## Density, effective electron mass and band gap in a set of crystals that contain silicon

For 9 crystals that contain silicon, the density, effective electron mass and band gap were calculated with LDA, using CP2K 2026.2, and the results are collected in the following table. The band gaps obtained with LDA should be read with the understanding that they are usually smaller than measured ones. Volumes calculated with LDA are usually slightly smaller than measured ones, so the densities come out slightly too high.

| crystal | structure | density (g/cm³) | electron mass (mₑ) | band gap (eV) |
|---|---|---|---|---|
| Cd3SiGe2N6 | C2/m | 7.9 | 0.16 | 0.837 |
| Si5GeSn3C9 | P31m | 5.3 | 0.29 | 0.906 |
| ZrSi3O8 | Cmmm | 4.8 | 0.88 | 2.704 |
| SiSn | wurtzite | 4.7 | 0.12 | 0.314 |
| MgSiAs2 | Pna2_1 | 3.7 | 0.37 | 1.474 |
| SiSnS4 | P-4m2 | 3.5 | 0.45 | 1.061 |
| Si5C7 | P1 | 3.5 | 0.50 | 0.881 |
| Si5Sn | Imm2 | 3.3 | 0.26 | 0.302 |
| Si5GeP8 | Cc | 2.8 | 0.40 | 0.501 |

Of the crystals listed, ZrSi3O8 has the largest effective electron mass, 0.88 mₑ, and SiSn the smallest, 0.12 mₑ. On the whole, the crystals with the larger band gap are also those with the larger effective electron mass. Not every pair follows this pattern. For MgSiAs2 the band gap is 1.474 eV and for Si5C7 it is 0.881 eV, so MgSiAs2 has the larger band gap, yet the effective electron mass of MgSiAs2, 0.37 mₑ, is smaller than the 0.50 mₑ of Si5C7.